For 11 crystals that contain selenium we give the density and mean nearest-neighbour distance. All values were computed with SevenNet-0+D3(BJ) using SevenNet 0.13.0.

```
crystal   structure  density (g/cm³)  mean nearest-neighbour distance (Å)
Al2CdSe4        I-4            4.540                               2.4414
CdPSe3          R-3            5.342                               2.3302
Hg5SeS4        Imm2            7.530                               2.5722
GaSe         P6_3mc            4.979                               2.4594
Hf4Se3S5         Cm            6.876                               2.5655
Mo2TeSe3      P-3m1            7.269                               2.5687
ZnSe         P6_3mc            5.268                               2.4527
HfPtSe4        P2/m            8.797                               2.5616
ZnSe            R3m            5.267                               2.4524
ZnCd2Se3       Imm2            5.490                               2.5224
BiSe2          C2/m            7.671                               2.6628
```

On the whole, the density is higher where the mean nearest-neighbour distance is larger. GaSe and CdPSe3 go against this: GaSe has the larger mean nearest-neighbour distance (2.4594 Å against 2.3302 Å), yet its density is lower (4.979 g/cm³ against 5.342 g/cm³). A similar mean nearest-neighbour distance need not mean a similar density: Hf4Se3S5 and HfPtSe4 have mean nearest-neighbour distances of 2.5655 Å and 2.5616 Å but densities of 6.876 g/cm³ and 8.797 g/cm³.